### Work function, mean nearest-neighbour distance, surface energy and density of states near the Fermi level of films that contain rhenium

For 10 films that contain rhenium, the work function, mean nearest-neighbour distance, surface energy and density of states near the Fermi level were calculated with PBE using VASP 6.6.1. The results are given in the table.

| crystal | crystal structure | film | work function (eV) | mean nearest-neighbour distance (Å) | surface energy (J/m²) | DOS within 0.2 eV of the Fermi level (states/eV per atom) |
|---|---|---|---|---|---|---|
| Ti2RuRe(110) | Heusler | 6.6 Å | 4.7 | 2.634 | 2.7 | 1.2 |
| YRe2(10-10) | P6_3/mmc | 9.4 Å | 3.1 | 2.728 | 2.0 | 0.6 |
| ReMo(10-10) | R-3m | 6.4 Å | 4.4 | 2.607 | 2.9 | 1.1 |
| Re2N(10-10) | P6_3/mmc | 5.0 Å | 4.9 | 2.101 | 1.7 | 0.6 |
| NbReSi(10-10) | P-62m | 17.8 Å | 4.4 | 2.528 | 2.6 | 0.6 |
| CoReP(010) | Pnma | 5.7 Å | 5.1 | 2.266 | 2.3 | 1.1 |
| ReMoTe2S2(110) | Imm2 | 15.3 Å | 4.6 | 2.486 | 0.4 | 0.3 |
| Co2ReWP2(100) | Pmn2_1 | 3.8 Å | 4.9 | 2.283 | 2.3 | 1.1 |
| RhRe(110) | P4/mmm | 5.7 Å | 4.9 | 2.645 | 3.2 | 1.6 |
| TaReSi4(100) | C2/m | 15.8 Å | 5.1 | 2.548 | 2.0 | 0.4 |

The density of states near the Fermi level ranges from 0.3 states/eV per atom for ReMoTe2S2(110) to 1.6 states/eV per atom for RhRe(110). In general, the surface energy is higher where the density of states near the Fermi level is higher. Compared with TaReSi4(100), Re2N(10-10) has a higher density of states near the Fermi level (0.6 states/eV per atom against 0.4 states/eV per atom) and nevertheless a lower surface energy (1.7 J/m² against 2.0 J/m²).